We calculated the surface energy and mean nearest-neighbour distance of 7 films with (11-20) faces with PET-MAD-S 1.6 in UPET. The table gives the values.

| crystal | crystal structure | film | surface energy (J/m²) | mean nearest-neighbour distance (Å) |
|---|---|---|---|---|
| TiCu(11-20) | WC type | 6.8 Å | 1.78 | 2.5488 |
| Zr2SnC(11-20) | P6_3/mmc | 8.4 Å | 2.08 | 2.4294 |
| Ca2SbCl(11-20) | P3m1 | 4.6 Å | 0.45 | 2.8016 |
| ZnHgSeS(11-20) | P3m1 | 6.0 Å | 0.23 | 2.3840 |
| KInS2(11-20) | R-3m | 3.9 Å | 0.23 | 2.6693 |
| AlGaIn2N4(11-20) | R3m | 8.3 Å | 1.45 | 1.9559 |
| MgAl7(11-20) | R-3m | 4.3 Å | 0.97 | 2.7892 |

Comparing the mean nearest-neighbour distance with the surface energy gave no clear pattern for the crystals in the table. Of the crystals in the table, Ca2SbCl(11-20) had the largest mean nearest-neighbour distance, at 2.8016 Å, and AlGaIn2N4(11-20) the smallest mean nearest-neighbour distance, at 1.9559 Å.